# Calculated volume per atom, maximum zone-centre phonon frequency without LO shift and minimum optical phonon frequency of crystals that contain platinum

The table lists the volume per atom, maximum zone-centre phonon frequency without LO shift and minimum optical phonon frequency of 9 crystals that contain platinum, which we calculate with PBE in VASP 6.6.1.

| crystal | volume per atom (Å³) | max. phonon at Γ, no LO shift (cm⁻¹) | min. optical phonon at Γ (cm⁻¹) |
|---|---|---|---|
| Li3Pt (Fm-3m) | 14.0 | 403.2 | 193.54 |
| MnPtSb (half-Heusler) | 20.1 | 167.9 | 157.27 |
| V6PtSi (Pm-3) | 13.5 | 314.7 | 120.18 |
| MnPt3 (Cu3Au type) | 15.1 | 197.7 | 116.20 |
| Co2NiPt (Pmmm) | 12.3 | 237.8 | 112.75 |
| YPtBi (half-Heusler) | 25.6 | 154.0 | 108.00 |
| PtIrSi2 (Pmc2_1) | 14.9 | 434.8 | 57.02 |
| PtSi (P2_13) | 15.2 | 289.0 | 51.24 |
| Na2Pt (P6_3/mmc) | 21.7 | 217.7 | -31.52 |

Among the crystals, YPtBi reaches the largest volume per atom with 25.6 Å³, while Co2NiPt shows the smallest volume per atom with 12.3 Å³. In most cases a larger volume per atom comes with a lower maximum zone-centre phonon frequency without LO shift. A case that does not fit is the comparison of PtIrSi2 (volume per atom 14.9 Å³, maximum zone-centre phonon frequency without LO shift 434.8 cm⁻¹) with Co2NiPt (volume per atom 12.3 Å³, maximum zone-centre phonon frequency without LO shift 237.8 cm⁻¹), where the larger volume per atom is accompanied by a higher maximum zone-centre phonon frequency without LO shift. The volume per atom barely separates MnPt3 (15.1 Å³) from PtIrSi2 (14.9 Å³), while the maximum zone-centre phonon frequency without LO shift does: 197.7 cm⁻¹ against 434.8 cm⁻¹. A negative value in the frequency column marks an imaginary mode. Where such a mode appears, the structure does not remain stable in this form.